# Crystals of space group F-43m: volume per atom and density

For 10 crystals of space group F-43m, we calculated the volume per atom and density with revTPSS, running VASP. Here is what came out. The mean atomic mass in the table follows from the formula alone, so no calculation was needed for it.

```
crystal	volume per atom (Å³)	mean atomic mass (u)	density (g/cm³)
Fe2CoPb	13.52	94.5	11.6
Ag2HgSn	20.14	133.8	11.0
Ag2HgGe	18.50	122.2	11.0
Ag2HgSi	17.84	111.1	10.3
GaFe2Co	11.24	60.1	8.9
Li2InPt	15.52	80.9	8.7
Li2InAu	16.58	81.4	8.2
TiNbAlMo	16.15	65.9	6.8
Li2InRh	15.10	57.9	6.4
CsRbPtI6	42.07	130.5	5.2
```

As a rough rule here, the higher the mean atomic mass, the larger the volume per atom. A case that breaks the pattern is Fe2CoPb next to TiNbAlMo. Its mean atomic mass is higher, 94.5 u compared with 65.9 u, and still its volume per atom is smaller, 13.52 Å³ compared with 16.15 Å³. The series Ag2HgSi 17.84 Å³, Ag2HgGe 18.50 Å³, Ag2HgSn 20.14 Å³ changes one element down a group, and the volume per atom goes up every time. The volume per atom is largest for CsRbPtI6 and smallest for GaFe2Co, with values of 42.07 Å³ and 11.24 Å³.